### Crystals of space group Cm that contain bromine: lattice parameter c, band gap and mean nearest-neighbour distance

For 7 crystals of space group Cm that contain bromine, the table gives the lattice parameter c, band gap and mean nearest-neighbour distance as calculated with LDA in SIESTA. The mean atomic mass is not a calculated result. It follows from the formula.

```json
[
  {"crystal": "Cs2Ge2Br3Cl3", "mean atomic mass (u)": 76, "c (Å)": 10.565, "band gap (eV)": 0.2, "mean nearest-neighbour distance (Å)": 2.8043},
  {"crystal": "In2IBr", "mean atomic mass (u)": 109, "c (Å)": 12.962, "band gap (eV)": 0.7, "mean nearest-neighbour distance (Å)": 3.0856},
  {"crystal": "Rb3Ge3I6BrCl2", "mean atomic mass (u)": 92, "c (Å)": 9.690, "band gap (eV)": 0.3, "mean nearest-neighbour distance (Å)": 2.8525},
  {"crystal": "Ta2PdBr3N3", "mean atomic mass (u)": 83, "c (Å)": 8.758, "band gap (eV)": 0.4, "mean nearest-neighbour distance (Å)": 2.1230},
  {"crystal": "Y2C2IBr", "mean atomic mass (u)": 68, "c (Å)": 9.951, "band gap (eV)": 0.0, "mean nearest-neighbour distance (Å)": 2.1959},
  {"crystal": "Cs2Pb2Br3Cl3", "mean atomic mass (u)": 103, "c (Å)": 11.386, "band gap (eV)": 1.9, "mean nearest-neighbour distance (Å)": 2.9808},
  {"crystal": "Rb3Ge3I6Br2Cl", "mean atomic mass (u)": 95, "c (Å)": 9.816, "band gap (eV)": 0.4, "mean nearest-neighbour distance (Å)": 2.8678}
]
```

At the top of the range for mean nearest-neighbour distance stands In2IBr with 3.0856 Å. At the bottom stands Ta2PdBr3N3 with 2.1230 Å. Most crystals that have a larger mean nearest-neighbour distance also show a higher mean atomic mass. The tendency does not hold for Cs2Ge2Br3Cl3 and Ta2PdBr3N3. With 2.8043 Å against 2.1230 Å, Cs2Ge2Br3Cl3 has the larger mean nearest-neighbour distance, yet its mean atomic mass (76 u) is lower than that of Ta2PdBr3N3 (83 u).